For 14 crystals that contain beryllium, we calculated the minimum direct gaps with HSE06 in the unnamed plane-wave code, and the results are listed in the table. The crystal structures were relaxed beforehand with a different method, r2SCAN. Do not confuse the mean atomic mass with the calculated values. It is taken from the formula.

```
crystal,minimum direct gap (eV),mean atomic mass (u)
BeO (rock salt),10.6,13
Be3P2 (Ia-3),1.5,18
Be4S3O (P-43m),3.5,19
Be3CdO4 (I-42m),4.8,25
Li2BeSnS4 (I-4),3.7,34
Be2GaCuS4 (I-42m),3.6,35
Be4Se3O (P-43m),2.6,36
Be3HgO4 (I-42m),3.4,36
Be4Te3O (P-43m),0.6,54
BeGeAs2 (I-42d),1.7,58
BeAu2SnS4 (I-4),0.9,81
BeAg2SnSe4 (I-4),1.4,82
Mg2BeCd2Te5 (R3m),2.3,92
BeSn2Pb3Te6 (C2/m),0.6,136
```

Compare minimum direct gap and mean atomic mass and you find that the larger the minimum direct gap, the lower the mean atomic mass, in most but not all cases. Be2GaCuS4 and Be3P2 run against this: Be2GaCuS4 has the larger minimum direct gap (3.6 eV against 1.5 eV), yet its mean atomic mass is higher (35 u against 18 u). Here is a further case. Compare Mg2BeCd2Te5, whose minimum direct gap is 2.3 eV, with Be4Te3O, whose minimum direct gap is 0.6 eV. Although Mg2BeCd2Te5 has the larger minimum direct gap, its mean atomic mass of 92 u is higher than the 54 u found for Be4Te3O. It helps to group the crystals. Those that contain oxygen, 6 in all, have a mean minimum direct gap of 4.2 eV, while the others come to 2.0 eV.